### Calculated volume per atom and density of crystals that contain hydrogen

Here we collect the volume per atom and density of 17 crystals that contain hydrogen. The values come from calculations with PBE, run in the unnamed plane-wave code. The mean atomic mass comes from the chemical formula, not from the calculations.

```json
[
  {"crystal": "Zr3H (P6_3mc)", "volume per atom (Å³)": 18.4, "mean atomic mass (u)": 69, "density (g/cm³)": 6.20},
  {"crystal": "Rh8H (F-43m)", "volume per atom (Å³)": 12.9, "mean atomic mass (u)": 92, "density (g/cm³)": 11.78},
  {"crystal": "BeH2 (P4/mmm)", "volume per atom (Å³)": 8.9, "mean atomic mass (u)": 4, "density (g/cm³)": 0.69},
  {"crystal": "NaCuH2 (P-6m2)", "volume per atom (Å³)": 10.0, "mean atomic mass (u)": 22, "density (g/cm³)": 3.69},
  {"crystal": "Be3H (Cu3Au type)", "volume per atom (Å³)": 7.3, "mean atomic mass (u)": 7, "density (g/cm³)": 1.58},
  {"crystal": "Mg8H (Imm2)", "volume per atom (Å³)": 20.9, "mean atomic mass (u)": 22, "density (g/cm³)": 1.73},
  {"crystal": "Ca2H5 (F222)", "volume per atom (Å³)": 13.3, "mean atomic mass (u)": 12, "density (g/cm³)": 1.52},
  {"crystal": "Zr3H (P3m1)", "volume per atom (Å³)": 18.0, "mean atomic mass (u)": 69, "density (g/cm³)": 6.34},
  {"crystal": "H4C6NClO2 (P1)", "volume per atom (Å³)": 14.1, "mean atomic mass (u)": 11, "density (g/cm³)": 1.32},
  {"crystal": "HfH (zinc blende)", "volume per atom (Å³)": 12.8, "mean atomic mass (u)": 90, "density (g/cm³)": 11.64},
  {"crystal": "TaHO2 (P6_3/mmc)", "volume per atom (Å³)": 9.7, "mean atomic mass (u)": 53, "density (g/cm³)": 9.20},
  {"crystal": "HfH5 (P4/mmm)", "volume per atom (Å³)": 8.1, "mean atomic mass (u)": 31, "density (g/cm³)": 6.27},
  {"crystal": "CsB3H2 (R-3m)", "volume per atom (Å³)": 13.3, "mean atomic mass (u)": 28, "density (g/cm³)": 3.48},
  {"crystal": "In3B2H3 (P4/mmm)", "volume per atom (Å³)": 15.4, "mean atomic mass (u)": 46, "density (g/cm³)": 4.97},
  {"crystal": "Bi2H3 (Pm-3m)", "volume per atom (Å³)": 15.9, "mean atomic mass (u)": 84, "density (g/cm³)": 8.80},
  {"crystal": "Rb2H3 (R-3m)", "volume per atom (Å³)": 32.9, "mean atomic mass (u)": 35, "density (g/cm³)": 1.76},
  {"crystal": "CaH (P6_3/mmc)", "volume per atom (Å³)": 18.1, "mean atomic mass (u)": 21, "density (g/cm³)": 1.89}
]
```

The smallest volume per atom belongs to Be3H (7.3 Å³). The largest belongs to Rb2H3 (32.9 Å³). The volume per atom and the mean atomic mass appear unrelated in this table. Zr3H (P3m1) and CaH have nearly the same volume per atom, 18.0 Å³ and 18.1 Å³. Their mean atomic mass differs clearly: 69 u against 21 u.